**Calculated effective electron mass and maximum zone-centre phonon frequency without LO shift for crystals that contain lanthanum**

These 11 crystals that contain lanthanum are listed with their effective electron mass and maximum zone-centre phonon frequency without LO shift, which we calculated with PBEsol in Quantum ESPRESSO.

```
crystal	structure	electron mass (mₑ)	max. phonon at Γ, no LO shift (cm⁻¹)
LaCN2Cl	P2_1/m	1.948	2078.4
LaScAl2O6	Imm2	1.604	750.6
La4Y2O9	R3	1.059	543.5
SrLaInO4	I4mm	0.689	698.6
SrLaGaO4	I4mm	0.639	654.1
LaSO	Cmce	0.620	506.0
LaAlO3	Imma	0.619	757.1
LaGaO3	R-3c	0.498	701.5
CsLaTe2	R-3m	0.493	140.5
LaTeCl	P4/nmm	0.384	236.1
LaAlP2	P3m1	0.179	407.3
```

A larger effective electron mass usually comes with a higher maximum zone-centre phonon frequency without LO shift here, with some exceptions. Compare La4Y2O9 and LaAlO3. The effective electron mass of La4Y2O9 is larger (1.059 mₑ against 0.619 mₑ), but its maximum zone-centre phonon frequency without LO shift is lower (543.5 cm⁻¹ against 757.1 cm⁻¹). The maximum zone-centre phonon frequency without LO shift spans from CsLaTe2, at 140.5 cm⁻¹, to LaCN2Cl, at 2078.4 cm⁻¹.